The band gaps tabulated here were calculated for 12 crystals that contain oxygen. The calculations used LDA and were run in ABINIT. The geometries used here are not relaxed with the same method as the properties. They come from an earlier relaxation with PBE. The column for mean atomic mass follows from each formula alone and is independent of the calculations.

```json
[
  {"crystal": "Ti4O5", "structure": "I4/m", "band gap (eV)": 0.00, "mean atomic mass (u)": 30.16},
  {"crystal": "VCrO4", "structure": "Cmmm", "band gap (eV)": 0.00, "mean atomic mass (u)": 27.82},
  {"crystal": "WO3", "structure": "P6/mmm", "band gap (eV)": 0.55, "mean atomic mass (u)": 57.96},
  {"crystal": "AgBiO2", "structure": "R-3m", "band gap (eV)": 0.84, "mean atomic mass (u)": 87.21},
  {"crystal": "TiO2", "structure": "fluorite", "band gap (eV)": 1.04, "mean atomic mass (u)": 26.62},
  {"crystal": "SnO2", "structure": "C222_1", "band gap (eV)": 1.91, "mean atomic mass (u)": 50.24},
  {"crystal": "PbZrO3", "structure": "cubic perovskite", "band gap (eV)": 2.22, "mean atomic mass (u)": 69.28},
  {"crystal": "Ba2SrTi3O9", "structure": "P3m1", "band gap (eV)": 2.33, "mean atomic mass (u)": 43.32},
  {"crystal": "SrO2", "structure": "I4/mmm", "band gap (eV)": 2.66, "mean atomic mass (u)": 39.87},
  {"crystal": "ZrHfTi2O8", "structure": "I-4", "band gap (eV)": 3.13, "mean atomic mass (u)": 41.12},
  {"crystal": "HfGeO4", "structure": "P2_1/m", "band gap (eV)": 3.29, "mean atomic mass (u)": 52.52},
  {"crystal": "SiO2", "structure": "R32", "band gap (eV)": 5.44, "mean atomic mass (u)": 20.03}
]
```

No clear relationship between the mean atomic mass and the band gap emerges from this table.